Crystals that contain sodium: band gaps

Table lists 14 crystals that contain sodium with band gaps, calculated with r2SCAN+rVV10 in the unnamed plane-wave code. The mean atomic mass needs no calculation and is given from the formula.

<table>
<tr><th>crystal</th><th>mean atomic mass (u)</th><th>band gap (eV)</th></tr>
<tr><td>NaH (zinc blende)</td><td>12.00</td><td>4.0</td></tr>
<tr><td>NaH (P6_3/mmc)</td><td>12.00</td><td>3.6</td></tr>
<tr><td>NaH (P6_3mc)</td><td>12.00</td><td>4.1</td></tr>
<tr><td>NaH (rock salt)</td><td>12.00</td><td>4.4</td></tr>
<tr><td>Na2O (antifluorite)</td><td>20.66</td><td>2.6</td></tr>
<tr><td>NaF (CsCl type)</td><td>20.99</td><td>7.1</td></tr>
<tr><td>NaF (rock salt)</td><td>20.99</td><td>7.3</td></tr>
<tr><td>NaF (P6_3/mmc)</td><td>20.99</td><td>6.3</td></tr>
<tr><td>Na2CrO4 (Cmcm)</td><td>23.14</td><td>3.1</td></tr>
<tr><td>Na2S (antifluorite)</td><td>26.01</td><td>3.1</td></tr>
<tr><td>NaNbO3 (P4/mbm)</td><td>32.78</td><td>2.1</td></tr>
<tr><td>NaBr (rock salt)</td><td>51.45</td><td>5.0</td></tr>
<tr><td>Na2Te (antifluorite)</td><td>57.86</td><td>2.6</td></tr>
<tr><td>NaI (zinc blende)</td><td>74.95</td><td>4.3</td></tr>
</table>

Band gap versus mean atomic mass: no discernible pattern. NaF (rock salt) has the largest band gap in the table, 7.3 eV. NaNbO3 has the smallest, 2.1 eV.